The following table presents calculated values of the band gaps for 13 crystals that contain strontium. The calculations were performed in VASP 6.6.1 with MS2. The crystal structures used in these calculations had previously been relaxed with r2SCAN. The column for the mean atomic mass is derived from the formula of each crystal rather than from the calculations.

```
crystal     structure  mean atomic mass (u)  band gap (eV)
SrCd2As2        P-3m1                  92.5           0.42
Sr2Ge            Pnma                  82.6           0.55
SrCo2As2       I4/mmm                  71.1           0.00
Sr2SnPbO6       Fm-3m                  59.7           0.21
Sr2ZrHfO6      P4/mmm                  54.1           3.75
Sr2Si            Pnma                  67.8           0.65
Ba3SrNi4O8       Imm2                  53.9           1.13
SrHfO3           Pnma                  62.8           4.41
BaSr2Nb2O8        R3m                  48.2           4.71
BaSrZr2O6      P4/mmm                  50.3           3.54
Sr2NiWO6        Fm-3m                  51.4           2.36
BaSrTi2O6      P4/mmm                  41.7           2.17
SrBiO3         P2_1/c                  68.9           0.53
```

The largest band gap in the table belongs to BaSr2Nb2O8, at 4.71 eV, while the smallest is that of SrCo2As2, at 0.00 eV. In most cases, a larger band gap is accompanied by a lower mean atomic mass. The tendency does not hold for SrHfO3 and BaSrTi2O6. The band gap is 4.41 eV for SrHfO3 and 2.17 eV for BaSrTi2O6, but the mean atomic mass of SrHfO3, 62.8 u, is higher than the 41.7 u of BaSrTi2O6. Averaged over the 9 crystals that contain oxygen, the band gap is 2.53 eV. For the others, the mean is 0.41 eV.